## A table of effective hole mass and density for crystals of space group P-4m2

This table summarizes effective hole mass and density of 13 crystals of space group P-4m2, as computed at the HSE06 level with the unnamed plane-wave code.

| crystal | hole mass (mₑ) | density (g/cm³) |
|---|---|---|
| Al3AgP2Te2 | 0.607 | 4.17 |
| LiGa3As2Se2 | 0.295 | 4.70 |
| ZnSiP2 | 0.299 | 3.39 |
| Zn2TeSe | 0.272 | 5.39 |
| Al3AgAs2Te2 | 0.661 | 4.63 |
| Sc3AgAs2Se2 | 1.022 | 4.07 |
| Ga3AuAs2Se2 | 0.104 | 6.22 |
| Al3AgAs2Se2 | 0.389 | 4.31 |
| ZnGeP2 | 0.220 | 4.14 |
| MgCdSe2 | 0.418 | 4.43 |
| CuInS2 | 0.372 | 4.68 |
| Ga3CuAs2Se2 | 0.203 | 5.34 |
| In3AgAs2Se2 | 0.122 | 5.55 |

Across the set, density spans 3.39 g/cm³ (ZnSiP2) to 6.22 g/cm³ (Ga3AuAs2Se2). Where the effective hole mass is larger, the density is usually lower. Compared with ZnSiP2, Al3AgAs2Te2 has a larger effective hole mass (0.661 mₑ versus 0.299 mₑ) and yet a higher density (4.63 g/cm³ versus 3.39 g/cm³). An additional deviation involves CuInS2 and ZnGeP2. Despite a larger effective hole mass of 0.372 mₑ against 0.220 mₑ for ZnGeP2, CuInS2 has a density of 4.68 g/cm³, which is higher than the value of 4.14 g/cm³ for ZnGeP2. The effective hole mass barely separates LiGa3As2Se2 (0.295 mₑ) from ZnSiP2 (0.299 mₑ), whereas the density does (4.70 g/cm³ versus 3.39 g/cm³).